Calculated Poisson's ratio, Drude plasma energy and electron–phonon coupling constant of crystals that contain tungsten

We calculate the Poisson's ratio, Drude plasma energy and electron–phonon coupling constant of 14 crystals that contain tungsten. We use PBEsol and run the calculations in the unnamed code. The table below shows the results.

| crystal | structure | Poisson's ratio | Drude plasma energy (eV) | electron–phonon coupling λ |
|---|---|---|---|---|
| Nb3W | Fm-3m | 0.3997 | 8.734 | 0.682 |
| AlCuWMo | F-43m | 0.3993 | 5.434 | 0.427 |
| TaNb2W | Heusler | 0.3773 | 8.695 | 0.633 |
| TaWN | P3m1 | 0.3503 | 7.300 | 1.653 |
| NiW | P4/mmm | 0.3275 | 6.493 | 0.536 |
| TaW2Mo | P4mm | 0.3035 | 7.288 | 0.201 |
| TiWN | I4_1md | 0.2921 | 3.582 | 0.463 |
| WMoC | Pmn2_1 | 0.2783 | 5.986 | 0.649 |
| RhW | P4/mmm | 0.2741 | 7.234 | 0.330 |
| HfWSi | Ima2 | 0.2702 | 2.693 | 0.282 |
| TaW2CN2 | Cm | 0.2346 | 4.597 | 0.442 |
| TiW2CN2 | P-6m2 | 0.2043 | 2.573 | 0.132 |
| TaWSi2Ge2 | Amm2 | 0.1806 | 4.369 | 0.227 |
| TaWSi2Ge2 | Cmmm | 0.1768 | 4.380 | 0.226 |

The Poisson's ratio ranges from 0.1768 for TaWSi2Ge2 (Cmmm) to 0.3997 for Nb3W. The table shows a trend. The Poisson's ratio is usually higher in crystals whose Drude plasma energy is higher. An exception is TaW2Mo against AlCuWMo. Its Drude plasma energy is higher (7.288 eV against 5.434 eV), yet its Poisson's ratio is lower (0.3035 against 0.3993).